**Transverse speed of sound, elastic constant C13 and density calculated for crystals that contain gallium**

In this example, 19 crystals that contain gallium are compared. Their transverse speed of sound, elastic constant C13 and density were calculated with PBE, using VASP 6.6.1.

\begin{tabular}{lrrrr}
\hline
crystal & structure & transverse speed of sound (km/s) & C13 (GPa) & density (g/cm³) \\
\hline
Al2GaInN4 & P-4m2 & 4.3 & 131.93 & 5.0 \\
LuGaIn2O6 & P-6m2 & 2.8 & 95.11 & 7.2 \\
Al5GaN6 & P31m & 5.7 & 93.24 & 3.7 \\
Ga3InN4 & P3m1 & 3.7 & 79.45 & 6.2 \\
ScGa2BiO6 & R3 & 2.9 & 70.87 & 6.9 \\
AlGa4P5 & I-4m2 & 3.7 & 54.35 & 3.7 \\
Al3GaS6 & R3 & 3.8 & 50.10 & 3.2 \\
Ga3BiP2 & I-4m2 & 2.4 & 39.29 & 5.4 \\
AlGaInP3 & P3m1 & 3.3 & 36.15 & 3.7 \\
Al2Ga4As3P3 & P3m1 & 3.3 & 29.66 & 4.0 \\
GaIn2Sb3 & I-4m2 & 2.0 & 29.15 & 5.4 \\
Al3GaIn2As6 & P3m1 & 2.7 & 27.81 & 4.5 \\
Ga2InAs3 & P6\_3mc & 2.5 & 24.75 & 5.2 \\
GaInSbAs & R3m & 2.2 & 22.98 & 5.3 \\
AlGa3InSb5 & R3m & 2.2 & 22.41 & 5.1 \\
Ga2InBSb4 & P3m1 & 2.2 & 22.21 & 5.5 \\
MgAlGaSe4 & R3m & 1.9 & 14.89 & 4.2 \\
GaTlTe2 & I4/mcm & 1.3 & 11.31 & 6.8 \\
GaH2F & P4/mmm & 3.6 & 10.07 & 3.2 \\
\hline
\end{tabular}

A higher elastic constant C13 mostly goes with a higher transverse speed of sound in this table, but not in every case. An exception to this tendency is formed by GaIn2Sb3 and GaH2F. The elastic constant C13 of GaIn2Sb3 is higher (29.15 GPa against 10.07 GPa), yet its transverse speed of sound (2.0 km/s) is lower than that of GaH2F (3.6 km/s). The lowest transverse speed of sound in this set, 1.3 km/s, belongs to GaTlTe2, and the highest transverse speed of sound, 5.7 km/s, belongs to Al5GaN6. For the 3 crystals that contain nitrogen, the transverse speed of sound averages 4.6 km/s. The remaining crystals average 2.7 km/s.